The values of lattice parameter a, shear modulus and bulk modulus below were calculated, not measured. They cover 6 crystals of space group P6_3mc that contain sulfur and were obtained with SevenNet-l3i5+D3(BJ) in SevenNet 0.13.0.

| crystal | a (Å) | shear modulus (GPa) | bulk modulus (GPa) |
|---|---|---|---|
| HfS2 | 3.604 | 25.4 | 41.6 |
| GaInS2 | 3.752 | 13.7 | 37.8 |
| ZnS | 3.803 | 29.2 | 76.1 |
| MgS | 3.987 | 18.5 | 60.5 |
| CdS | 4.148 | 12.5 | 58.3 |
| HgS | 4.190 | 11.2 | 55.1 |

The lattice parameter a ranges from 3.604 Å for HfS2 to 4.190 Å for HgS. As a tendency, a larger lattice parameter a goes with a lower shear modulus. ZnS and HfS2 go against the tendency. The lattice parameter a is larger for ZnS, at 3.803 Å against 3.604 Å. Its shear modulus is still higher, at 29.2 GPa against 25.4 GPa. The lattice parameter a increases steadily along ZnS 3.803 Å, CdS 4.148 Å, HgS 4.190 Å. Only one element changes, going down its group.